Table of transverse speed of sound and shear modulus for crystals of three elements

The table lists the transverse speed of sound and shear modulus of 11 crystals of three elements, as calculated with MACE-MPA-0 in MACE 0.3.16. No calculation is needed for the mean atomic mass, which is given by the formula.

```
crystal,structure,mean atomic mass (u),transverse speed of sound (km/s),shear modulus (GPa)
Ge2SnPb,Pmm2,118,1.2,9
La3YCl12,P-6,58,2.2,17
La3Sb2S,P-3m1,115,2.3,31
Si3SeO8,C2,24,3.5,32
Ni3IrSi8,P4/mmm,49,2.8,46
CuAgPt2,P4/mmm,140,1.8,50
SrRuO3,cubic perovskite,47,3.1,58
NiRuSi2,P2_1,54,3.4,85
BeFeCo2,Heusler,46,3.6,94
TaNbN2,Pm,75,3.0,98
HfTi2C3,I4/mmm,52,5.0,192
```

For HfTi2C3, a shear modulus of 192 GPa is calculated, which is the highest in the table. The lowest shear modulus is that of Ge2SnPb, 9 GPa. Crystals with a higher shear modulus tend to have a higher transverse speed of sound as well. An exception is found for TaNbN2 and Si3SeO8: the shear modulus of TaNbN2 is higher (98 GPa against 32 GPa), yet its transverse speed of sound is lower (3.0 km/s against 3.5 km/s).